# Crystals of space group R-3m: minimum optical phonon frequency, density, elastic constant C11 and elastic constant C12

For 12 crystals of space group R-3m, minimum optical phonon frequency, density, elastic constant C11 and elastic constant C12 were calculated with SevenNet-l3i5 using SevenNet 0.13.0 and are tabulated below.

| crystal | min. optical phonon at Γ (cm⁻¹) | density (g/cm³) | C11 (GPa) | C12 (GPa) |
|---|---|---|---|---|
| Eu2TeSe | 62.3 | 6.54 | 56 | 12 |
| Hg6Sb3As | -40.1 | 8.46 | 38 | 32 |
| Pd3Bi2Te2 | -42.1 | 10.27 | 98 | 60 |
| In2AuPtGe2 | 24.8 | 9.56 | 87 | 61 |
| MgZnSe2 | 41.6 | 5.09 | 100 | 65 |
| Li6SeC | 96.1 | 2.34 | 91 | 70 |
| Al4NiRu | 49.0 | 4.63 | 116 | 80 |
| InCu2N | 70.7 | 7.77 | 115 | 93 |
| AlGa4N5 | 71.6 | 6.58 | 418 | 143 |
| Co2Ni3Si10 | 44.8 | 4.85 | 211 | 147 |
| FeCoNi6 | 94.2 | 8.92 | 344 | 147 |
| Nb2W3 | 94.4 | 14.56 | 318 | 208 |

On the whole, the elastic constant C11 is higher where the elastic constant C12 is higher. Compared with AlGa4N5, Nb2W3 has the higher elastic constant C12 (208 GPa against 143 GPa), yet its elastic constant C11 of 318 GPa is lower than the 418 GPa of AlGa4N5. Nb2W3 has the highest elastic constant C12 (208 GPa), Eu2TeSe the lowest elastic constant C12 (12 GPa). Negative frequencies in this table denote imaginary frequencies. They indicate that the structure is not stable in this form.